**Volume per atom and density of crystals that contain cobalt**

This table holds calculated volume per atom and density for 10 crystals that contain cobalt. The method was PBEsol, run in the unnamed code.

| crystal | structure | volume per atom (Å³) | density (g/cm³) |
|---|---|---|---|
| Co3NiSi4 | R3 | 10.7 | 6.775 |
| CrCoSi2 | P2_1 | 11.2 | 6.180 |
| Fe6CoNi2Pd2Pt | Cm | 12.1 | 10.539 |
| NbCo6Ge6 | P6/mmm | 12.5 | 8.999 |
| Ti2TaCo3 | Cm | 13.1 | 9.557 |
| Ti3Al5Co4 | Pm | 13.2 | 5.388 |
| CoIrMo | Imma | 13.4 | 14.314 |
| Zr3CoNi4Si4 | Pm | 13.7 | 6.888 |
| CoSbS | Pmn2_1 | 16.5 | 7.158 |
| Sc2Co | I4/mcm | 17.8 | 4.616 |

The volume per atom ranges from 10.7 Å³ for Co3NiSi4 to 17.8 Å³ for Sc2Co. These crystals show no clear relation between volume per atom and density. Density is mass per atom over volume per atom. Using u and Å³, the conversion factor to g/cm³ is 1.6605.